**Computed Fermi velocity and volume per atom of selected crystals of the CsCl type**

For 10 crystals of the CsCl type, the Fermi velocity and volume per atom were calculated with TPSS using VASP 6.6.1, and the results are given below.

```
crystal	mean Fermi velocity (×10⁵ m/s)	volume per atom (Å³)
LiBi	14.1	23.00
AgSn	12.1	21.79
ScAg	4.5	19.82
MgAg	12.7	18.17
AgPt	3.7	16.15
WMo	6.4	15.67
NiAu	2.5	13.90
VRu	3.1	13.33
CoRu	3.6	12.28
MnCo	3.2	11.30
```

Crystals with a larger volume per atom mostly have a higher Fermi velocity as well. An exception is NiAu, whose volume per atom of 13.90 Å³ is larger than that of CoRu (12.28 Å³), while its Fermi velocity, 2.5 ×10⁵ m/s, is lower than that of CoRu, 3.6 ×10⁵ m/s.